For 8 crystals with the rock-salt structure, the refractive index, Poisson's ratio and isotopically pure lattice thermal conductivity at 300 K were calculated with PBEsol, using VASP. The table collects the results.

| crystal | long-wavelength refractive index | Poisson's ratio | lattice thermal conductivity at 300 K, single isotopes (W/(m K)) |
|---|---|---|---|
| CaSe | 2.4 | 0.2275 | 16.29 |
| SrTe | 2.5 | 0.2464 | 9.52 |
| MgO | 1.8 | 0.1868 | 64.31 |
| SrO | 2.0 | 0.2369 | 12.31 |
| SrS | 2.2 | 0.2329 | 12.63 |
| KF | 1.4 | 0.2714 | 5.63 |
| NaBr | 1.7 | 0.2628 | 2.96 |
| CaTe | 2.6 | 0.2415 | 10.62 |

- The highest Poisson's ratio belongs to KF (0.2714), the lowest Poisson's ratio to MgO (0.1868).
- There is a tendency for the Poisson's ratio to be lower in crystals whose isotopically pure lattice thermal conductivity at 300 K is higher.
- Compare KF with NaBr: a higher isotopically pure lattice thermal conductivity at 300 K for KF (5.63 W/(m K) against 2.96 W/(m K)) comes with a higher Poisson's ratio (0.2714 against 0.2628).